### A look at volume per atom and lattice parameter c across crystals of the NiAs type that contain antimony

This table lists volume per atom and lattice parameter c for 6 crystals of the NiAs type that contain antimony, all calculated with PBEsol in the unnamed plane-wave code.

```
crystal	volume per atom (Å³)	c (Å)
SbI	29.5	10.121
CrSb	19.3	5.729
PtSb	20.6	5.466
MnSb	18.8	5.447
NiSb	16.8	5.073
PdSb	20.2	5.570
```

Roughly speaking, crystals with a larger lattice parameter c tend to have a larger volume per atom too. One exception is CrSb against PtSb: CrSb has the larger lattice parameter c (5.729 Å versus 5.466 Å), but its volume per atom is smaller, 19.3 Å³ versus 20.6 Å³.